The table below collects the calculated formation energy and volume per atom of 13 crystals that contain samarium, obtained with PBE in VASP. Mean atomic masses are taken from the formula rather than from the calculations.

| crystal | formation energy (eV/atom) | volume per atom (Å³) | mean atomic mass (u) |
|---|---|---|---|
| SmV6Si6 (Cmcm) | -0.48 | 14.8 | 48 |
| SmCo3P7 (R-3c) | -0.33 | 15.4 | 49 |
| SmCr4Si (Cmmm) | 0.08 | 15.3 | 64 |
| SmZn2Fe9 (P6_3/mmc) | 0.08 | 13.7 | 65 |
| SmV10Mo2 (Immm) | 0.17 | 15.5 | 66 |
| Sm3GaNiS7 (P6_3) | -1.77 | 21.3 | 67 |
| Sm3Ga2Co9Si4 (Cmmm) | -0.50 | 14.4 | 69 |
| Sm3Ni7As2P2 (C2/m) | -0.77 | 15.2 | 77 |
| Sm9Co5Si8 (Immm) | -0.63 | 19.8 | 85 |
| Sm2Co2Ru15 (R-3m) | 0.13 | 15.7 | 102 |
| SmNi2Sb2 (P4/nmm) | -0.61 | 19.8 | 102 |
| Sm4Ga8Co3Hg8 (P4/mmm) | -0.25 | 20.8 | 128 |
| Sm3In3CoPt2 (P-6) | -0.72 | 22.3 | 138 |

Between SmZn2Fe9 and Sm3In3CoPt2 lies the full spread in volume per atom, from 13.7 Å³ to 22.3 Å³. A higher mean atomic mass is, for the most part, accompanied by a larger volume per atom. An exception appears with Sm3Ga2Co9Si4 and SmCo3P7. Although Sm3Ga2Co9Si4 has the higher mean atomic mass (69 u against 49 u), its volume per atom of 14.4 Å³ is smaller than the 15.4 Å³ of SmCo3P7. Sm2Co2Ru15 and Sm3GaNiS7 likewise run against the tendency, since Sm2Co2Ru15 combines a higher mean atomic mass (102 u versus 67 u for Sm3GaNiS7) with a volume per atom of 15.7 Å³, which is smaller than the 21.3 Å³ found for Sm3GaNiS7. SmV10Mo2 and Sm3GaNiS7 have nearly the same mean atomic mass (66 u and 67 u) but clearly different volumes per atom (15.5 Å³ and 21.3 Å³).